For 10 crystals of 5 elements, band gap and mean nearest-neighbour distance were calculated with r2SCAN in the unnamed plane-wave code and are given in the table.

\begin{tabular}{lrrr}
\hline
crystal & structure & band gap (eV) & mean nearest-neighbour distance (Å) \\
\hline
ZrHfTi2Pb4O12 & I4mm & 2.1 & 2.06 \\
MgZr2In2CdNi4 & Amm2 & 0.0 & 2.59 \\
ZrHf3Si4Se2S2 & I4mm & 0.0 & 2.63 \\
Al8Ni2CuAgPt4 & Imm2 & 0.0 & 2.56 \\
CuAg2C3S3N3 & Cm & 2.4 & 1.52 \\
Cs4NaLiCo2F12 & R3m & 0.9 & 2.19 \\
BaSrZrHfO6 & P4/nmm & 3.9 & 2.25 \\
AlGa4Sb3AsP & P1 & 0.8 & 2.50 \\
ZnCu2SiSe2S2 & C2 & 1.2 & 2.25 \\
Al5In2Sb3AsP3 & Cm & 0.9 & 2.49 \\
\hline
\end{tabular}

Of the crystals listed, ZrHf3Si4Se2S2 had the largest mean nearest-neighbour distance, 2.63 Å, and CuAg2C3S3N3 the smallest mean nearest-neighbour distance, 1.52 Å. Where the band gap was larger, the mean nearest-neighbour distance was mostly smaller. The comparison of BaSrZrHfO6 with ZrHfTi2Pb4O12 ran the other way. With 3.9 eV against 2.1 eV, BaSrZrHfO6 had the larger band gap, yet its mean nearest-neighbour distance of 2.25 Å was larger than the 2.06 Å of ZrHfTi2Pb4O12.